## Volume per atom, band gap, density and formation energy of crystals of space group P-1

This table covers 9 crystals of space group P-1. The columns give volume per atom, band gap, density and formation energy, calculated with PBEsol in VASP 6.6.1.

```json
[
  {"crystal": "Sr2ZrHfP4", "volume per atom (Å³)": 21.8, "band gap (eV)": 0.0, "density (g/cm³)": 5.42, "formation energy (eV/atom)": -1.089},
  {"crystal": "SrCdAs2O7", "volume per atom (Å³)": 13.7, "band gap (eV)": 2.5, "density (g/cm³)": 5.09, "formation energy (eV/atom)": -1.736},
  {"crystal": "AgGeF6", "volume per atom (Å³)": 13.3, "band gap (eV)": 0.0, "density (g/cm³)": 4.60, "formation energy (eV/atom)": -1.913},
  {"crystal": "TaVSe5", "volume per atom (Å³)": 21.1, "band gap (eV)": 0.0, "density (g/cm³)": 7.04, "formation energy (eV/atom)": -0.512},
  {"crystal": "Cr2WMoSi8", "volume per atom (Å³)": 12.5, "band gap (eV)": 0.0, "density (g/cm³)": 6.72, "formation energy (eV/atom)": -0.481},
  {"crystal": "Sc3Al2InN6", "volume per atom (Å³)": 10.5, "band gap (eV)": 1.3, "density (g/cm³)": 5.09, "formation energy (eV/atom)": -1.368},
  {"crystal": "Rh2SbSe8", "volume per atom (Å³)": 21.0, "band gap (eV)": 0.0, "density (g/cm³)": 6.88, "formation energy (eV/atom)": -0.281},
  {"crystal": "WSe3", "volume per atom (Å³)": 22.6, "band gap (eV)": 0.0, "density (g/cm³)": 7.75, "formation energy (eV/atom)": -0.068},
  {"crystal": "LaB2BrO4", "volume per atom (Å³)": 13.8, "band gap (eV)": 3.7, "density (g/cm³)": 4.57, "formation energy (eV/atom)": -2.748}
]
```

WSe3 has the highest density in the table, 7.75 g/cm³. The lowest density belongs to LaB2BrO4, with 4.57 g/cm³. A higher density mostly goes with a higher formation energy. TaVSe5 does not follow this. Its density is higher than that of Cr2WMoSi8, 7.04 g/cm³ against 6.72 g/cm³. Yet its formation energy is lower: −0.512 eV/atom against −0.481 eV/atom. The crystals that contain selenium number 3. Their density is 7.22 g/cm³ on average, against 5.25 g/cm³ for the others.